So far I have finished 9 crystals of space group Pm. The table shows their minimum direct gap, mean nearest-neighbour distance and formation energy, all calculated with PBE in VASP.

```
crystal     minimum direct gap (eV)  mean nearest-neighbour distance (Å)  formation energy (eV/atom)
Li6MoSiO8                      2.70                               1.7897                       -2.33
TaNbP2O10                      2.53                               1.6562                       -2.18
TaNbAs2O10                     1.56                               1.7683                       -1.75
Al2Ga3InP6                     1.53                               2.3964                       -0.45
Y3Al3In2N8                     1.34                               2.0246                       -0.97
TiSiC2                         1.29                               1.9347                       -0.14
YScAlN3                        0.67                               2.1529                       -1.43
HfSn2N4                        0.66                               2.0552                       -0.29
Y3Sc4InN8                      0.50                               2.2884                       -1.52
```

Broadly, a crystal with a larger minimum direct gap has a smaller mean nearest-neighbour distance in these results. The trend fails for Al2Ga3InP6 and HfSn2N4. Al2Ga3InP6 leads in minimum direct gap, 1.53 eV to 0.66 eV, and yet its mean nearest-neighbour distance of 2.3964 Å is larger than the 2.0552 Å of HfSn2N4. These results do not establish that all of the crystals can be made. Some of them exist so far only on paper.